**Point defects in crystals that contain tellurium: distance to the site's neighbours and maximum gap near the Fermi level**

What this table holds is the distance to the site's neighbours and maximum gap near the Fermi level of 11 point defects in crystals that contain tellurium. None of it is measured: every value comes from PBEsol calculations run in VASP 6.6.1.

```json
[
  {"crystal": "Mg2TeSe", "crystal structure": "Pmn2_1", "defect": "S-doped, cell of 32 atoms", "mean distance to neighbours (Å)": 2.476, "max. gap near the Fermi level (eV)": 1.98},
  {"crystal": "KLiTe", "crystal structure": "P4/nmm", "defect": "Cd-doped, +1.5% biaxial strain in the (001) plane, cell of 24 atoms", "mean distance to neighbours (Å)": 3.005, "max. gap near the Fermi level (eV)": 1.59},
  {"crystal": "WMoTeS3", "crystal structure": "–", "defect": "16.7% Ta, sheet", "mean distance to neighbours (Å)": 2.427, "max. gap near the Fermi level (eV)": 1.55},
  {"crystal": "MgZn3Te4", "crystal structure": "Amm2", "defect": "6.25% Sb, −0.75% biaxial strain in the (001) plane", "mean distance to neighbours (Å)": 2.632, "max. gap near the Fermi level (eV)": 1.02},
  {"crystal": "KInTe2", "crystal structure": "I4/mcm", "defect": "Cd-doped, cell of 32 atoms", "mean distance to neighbours (Å)": 2.855, "max. gap near the Fermi level (eV)": 0.99},
  {"crystal": "K4SnTe4", "crystal structure": "P-43m", "defect": "25% As", "mean distance to neighbours (Å)": 2.562, "max. gap near the Fermi level (eV)": 0.49},
  {"crystal": "Ca4Te3Se", "crystal structure": "Pm-3m", "defect": "25% Bi", "mean distance to neighbours (Å)": 3.130, "max. gap near the Fermi level (eV)": 0.44},
  {"crystal": "Sc2Te2Se", "crystal structure": "–", "defect": "12.5% Ge, sheet", "mean distance to neighbours (Å)": 2.556, "max. gap near the Fermi level (eV)": 0.41},
  {"crystal": "ZnCdTe2", "crystal structure": "P3m1", "defect": "Tl-doped, cell of 36 atoms", "mean distance to neighbours (Å)": 2.949, "max. gap near the Fermi level (eV)": 0.39},
  {"crystal": "Ga4Te2SeS", "crystal structure": "–", "defect": "25% Ge, sheet", "mean distance to neighbours (Å)": 2.600, "max. gap near the Fermi level (eV)": 0.32},
  {"crystal": "Cd3HgTe4", "crystal structure": "P-43m", "defect": "Se-doped, cell of 32 atoms", "mean distance to neighbours (Å)": 2.675, "max. gap near the Fermi level (eV)": 0.21}
]
```

If you run down the column, S-doped Mg2TeSe has the largest maximum gap near the Fermi level at 1.98 eV, and Se-doped Cd3HgTe4 has the smallest at 0.21 eV. If you try to line up the distances to the site's neighbours against the maximum gaps near the Fermi level, no clear pattern comes out for these crystals.